The table below lists the effective hole mass and band gap of 6 crystals of three elements, as calculated with revTPSS in VASP.

| crystal | hole mass (mₑ) | band gap (eV) |
|---|---|---|
| GaAlSb2 (R3m) | 0.101 | 0.59 |
| Al3Sb2As (P3m1) | 0.212 | 0.62 |
| Ga2CS (P3m1) | 0.322 | 1.21 |
| Mg3SO2 (P-3m1) | 0.501 | 0.50 |
| SiGe3O8 (P2/m) | 1.282 | 2.03 |
| Si3SnO8 (C2/m) | 1.299 | 3.43 |

Across the table, crystals with a larger effective hole mass mostly have a larger band gap as well, although the link is not strict. The tendency does not hold for Mg3SO2 and Al3Sb2As. Here the crystal with the larger effective hole mass is Mg3SO2 (0.501 mₑ against 0.212 mₑ), but the band gap of Mg3SO2 (0.50 eV) is smaller than that of Al3Sb2As (0.62 eV).